The band gaps in this table belong to 17 crystals that contain zinc and result from calculations with PBE in GPAW 26.7.0. You start from structures that were already relaxed with r2SCAN. Note the difference in origin: the calculations give the other values, while the formula gives the mean atomic mass.

<table>
<tr><th>crystal</th><th>band gap (eV)</th><th>mean atomic mass (u)</th></tr>
<tr><td>ZnBe2F6 (C222)</td><td>5.96</td><td>21.9</td></tr>
<tr><td>ZnCdC2O6 (R-3)</td><td>3.32</td><td>29.8</td></tr>
<tr><td>CdZnS2 (Ima2)</td><td>1.43</td><td>60.5</td></tr>
<tr><td>ZnSiP2 (I-42d)</td><td>1.31</td><td>38.9</td></tr>
<tr><td>Zn3Cd3SeS5 (P3m1)</td><td>1.20</td><td>64.4</td></tr>
<tr><td>MgZn8CdSe10 (P3m1)</td><td>1.00</td><td>72.5</td></tr>
<tr><td>ZnCdTe2 (P-4m2)</td><td>0.87</td><td>108.2</td></tr>
<tr><td>Zn6TeSe3S2 (P2)</td><td>0.48</td><td>68.4</td></tr>
<tr><td>Zn3HgTe4 (P3m1)</td><td>0.42</td><td>113.4</td></tr>
<tr><td>BaZnAsF (P4/nmm)</td><td>0.27</td><td>74.2</td></tr>
<tr><td>MgZnTe2 (R-3m)</td><td>0.00</td><td>86.2</td></tr>
<tr><td>SrZn2Ge2 (I4/mmm)</td><td>0.00</td><td>72.7</td></tr>
<tr><td>Zn3Hg3Te5Se (P3m1)</td><td>0.00</td><td>126.2</td></tr>
<tr><td>Zn2Hg2TeSe2S (P3m1)</td><td>0.00</td><td>106.2</td></tr>
<tr><td>CaZn2Sb2 (P-3m1)</td><td>0.00</td><td>82.9</td></tr>
<tr><td>Zn3CdTe4 (Pm-3m)</td><td>0.00</td><td>102.4</td></tr>
<tr><td>MgZn2 (cubic Laves)</td><td>0.00</td><td>51.7</td></tr>
</table>

You can see a tendency for the band gap to be smaller where the mean atomic mass is higher. ZnCdTe2 does not fit this tendency: its mean atomic mass is higher than that of MgZn2 (108.2 u against 51.7 u), yet its band gap is larger, 0.87 eV against 0.00 eV. The trend also fails for Zn3HgTe4 and SrZn2Ge2. Here Zn3HgTe4 reaches a higher mean atomic mass than SrZn2Ge2 does (113.4 u and 72.7 u), while the band gap of Zn3HgTe4 is larger than that of SrZn2Ge2 (0.42 eV and 0.00 eV).